Point defects in crystals that contain tellurium: computed defect formation energy and density of states near the Fermi level

Listed are 10 point defects in crystals that contain tellurium with their defect formation energy and density of states near the Fermi level, all calculated with PBEsol as implemented in GPAW 26.7.0.

| crystal | crystal structure | defect | defect formation energy (eV) | DOS within 0.4 eV of the Fermi level (states/eV per atom) |
|---|---|---|---|---|
| BiSb3Te6 | Cm | Bi-on-Sb antisite (site 3 of 3), cell of 30 atoms | −0.22 | 0.176 |
| AgSbTe2 | R-3m | Ag interstitial, cell of 29 atoms | 1.10 | 0.281 |
| PtTeSe | P3m1 | Pt-on-Te antisite, cell of 27 atoms | 1.43 | 0.319 |
| InTe | rock salt | In-on-Te antisite, cell of 32 atoms | 0.14 | 0.393 |
| In2GeTe4 | – | In vacancy, sheet, cell of 27 atoms | 2.03 | 0.397 |
| TaTeF2 | P4/mmm | Ta vacancy, cell of 31 atoms | −0.82 | 0.459 |
| ZrTiPTe2 | – | Te vacancy (next to 3 Ti), sheet, cell of 34 atoms | 1.78 | 0.481 |
| Te | Pm-3m | O interstitial, cell of 33 atoms | −0.43 | 0.556 |
| Nb5Te4 | I4/m | Te interstitial, cell of 28 atoms | 5.99 | 0.634 |
| La8Te | P-62m | La vacancy (13-fold site), cell of 26 atoms | 1.16 | 1.408 |

The defect formation energy of the Te interstitial in Nb5Te4, 5.99 eV, is the highest defect formation energy listed, while that of the Ta vacancy in TaTeF2, −0.82 eV, is the lowest defect formation energy. The table gives no sign of a systematic relation between defect formation energy and density of states near the Fermi level.

Each defect is neutral, and atoms that are added or removed are exchanged with the pure elements.